## Table of minimum direct gaps for crystals that contain strontium

This table holds calculated values for 11 crystals that contain strontium. It gives their minimum direct gaps. LDA in FLEUR was used. The structures come from an earlier relaxation with PBEsol. Note on the mean atomic mass: it is taken from the formula. It was not calculated. The results say nothing about whether each crystal can be made. Some of them exist only on paper.

```
crystal             minimum direct gap (eV)  mean atomic mass (u)
Sr3SbN (Pm-3m)                          0.2                    80
BaSrHf2O6 (P4/mmm)                      3.7                    68
SrMg2As2 (P-3m1)                        1.4                    57
Sr2ZnN2 (I4/mmm)                        0.8                    54
SrZrO3 (I4/mcm)                         3.7                    45
SrZrO3 (P4mm)                           3.6                    45
SrZrO3 (Cmcm)                           3.5                    45
Sr2AlSbO6 (Fm-3m)                       2.1                    42
SrLiP (P-62m)                           1.2                    42
BaSrTi2O6 (Fm-3m)                       1.8                    42
SrMg2O3 (Immm)                          3.3                    31
```

Split the table into the 7 crystals that contain oxygen and the rest. The mean minimum direct gap is 3.1 eV for the first group and 0.9 eV for the second. The mean atomic mass and the minimum direct gap show no clear relation in this table.